**Calculated band gaps of crystals that contain oxygen**

Using GPAW with GLLB-SC, we computed the band gaps for a set of 9 crystals that contain oxygen, listed in the table that follows. We took structures that had already been relaxed with PBEsol. The mean atomic mass in the table is not a calculated result but follows directly from each formula.

<table>
<tr><th>crystal</th><th>structure</th><th>mean atomic mass (u)</th><th>band gap (eV)</th></tr>
<tr><td>Rb6CuAuO2</td><td>P-6m2</td><td>80.53</td><td>3.47</td></tr>
<tr><td>ZrHf4O10</td><td>C2/m</td><td>64.34</td><td>6.55</td></tr>
<tr><td>ZrHfO4</td><td>I4_1/a</td><td>55.62</td><td>7.41</td></tr>
<tr><td>Rb2MoO4</td><td>C2/m</td><td>47.27</td><td>6.94</td></tr>
<tr><td>CdTiO3</td><td>R-3</td><td>41.65</td><td>5.24</td></tr>
<tr><td>CaSnO3</td><td>cubic perovskite</td><td>41.36</td><td>4.03</td></tr>
<tr><td>Nb2O5</td><td>Pmmn</td><td>37.97</td><td>4.47</td></tr>
<tr><td>LiNbO2</td><td>P6_3/mmc</td><td>32.96</td><td>2.41</td></tr>
<tr><td>ZrSiO4</td><td>I4_1/amd</td><td>30.55</td><td>8.21</td></tr>
</table>

The band gap spans from 2.41 eV for LiNbO2 up to 8.21 eV for ZrSiO4. The band gap does not follow the mean atomic mass in any obvious way here.